**Calculated lattice parameter a and product of resistivity and mean free path of crystals of space group Pmmm that contain nickel**

Calculations with PBEsol in VASP gave the lattice parameter a and product of resistivity and mean free path shown below for 9 crystals of space group Pmmm that contain nickel.

```
crystal,a (Å),resistivity × mean free path (×10⁻¹⁶ Ω m²)
CoNi2Pt,2.59,6.5
CoNiMo2,2.62,8.3
AlCo2Ni,2.58,8.0
Co2NiPt,2.58,6.5
TiAlCoNi,2.82,8.7
CoNiW2,2.64,9.0
Al3Ni,2.76,7.7
FeCoNi2,2.44,7.4
FeNi2Pt,2.60,7.6
```

The extremes of lattice parameter a are 2.82 Å for TiAlCoNi and 2.44 Å for FeCoNi2. Crystals with a larger lattice parameter a mostly have a larger product of resistivity and mean free path as well.

Al3Ni departs from the tendency relative to CoNiMo2: a larger lattice parameter a (2.76 Å against 2.62 Å) with a smaller product of resistivity and mean free path (7.7 ×10⁻¹⁶ Ω m² against 8.3 ×10⁻¹⁶ Ω m²). FeNi2Pt also runs against the tendency. Its lattice parameter a is larger than that of AlCo2Ni (2.60 Å against 2.58 Å), yet its product of resistivity and mean free path is smaller than that of AlCo2Ni (7.6 ×10⁻¹⁶ Ω m² against 8.0 ×10⁻¹⁶ Ω m²). Mean lattice parameter a: 2.72 Å for the 3 crystals that contain aluminium, 2.58 Å for the rest. CoNi2Pt and AlCo2Ni have nearly the same lattice parameter a (2.59 Å and 2.58 Å) but clearly different products of resistivity and mean free path (6.5 ×10⁻¹⁶ Ω m² and 8.0 ×10⁻¹⁶ Ω m²).